Calculations with MACE-MPA-0+D3(BJ) in MACE 0.3.16 supply the minimum optical phonon frequency and elastic constant C33 of 8 crystals that contain magnesium, and the table collects the results.

| crystal | min. optical phonon at Γ (cm⁻¹) | C33 (GPa) |
|---|---|---|
| Mg2Zn4Se5S (P3m1) | 29.31 | 111.7 |
| Li2MgTa2O7 (I4/mmm) | −207.68 | 123.6 |
| MgBeHg2S4 (P3m1) | 12.21 | 123.0 |
| MgZnCdTe3 (P3m1) | 24.11 | 76.4 |
| MgTiO3 (R3c) | 234.08 | 252.6 |
| Mg5Zn3Se8 (R3m) | 35.82 | 130.8 |
| Mg2ZnCdO4 (R3m) | 95.78 | 295.0 |
| MgSiO3 (R-3c) | 133.48 | 156.6 |

Of all the crystals in the table, MgTiO3 has the highest minimum optical phonon frequency, at 234.08 cm⁻¹, whereas Li2MgTa2O7 has the lowest minimum optical phonon frequency, at −207.68 cm⁻¹. Crystals with a higher minimum optical phonon frequency tend to have a higher elastic constant C33 as well, although this is a tendency rather than a strict rule. A counterexample is provided by Mg2Zn4Se5S, whose minimum optical phonon frequency of 29.31 cm⁻¹ is higher than the −207.68 cm⁻¹ of Li2MgTa2O7, while its elastic constant C33 (111.7 GPa) is nevertheless lower than the 123.6 GPa of Li2MgTa2O7.

The table lists phonon frequencies, and any negative value among them denotes an imaginary frequency. When such a value appears, the structure is not stable in the form considered. It should be kept in mind that such calculations say nothing about whether every one of these crystals can be made. Some of them are known only on paper.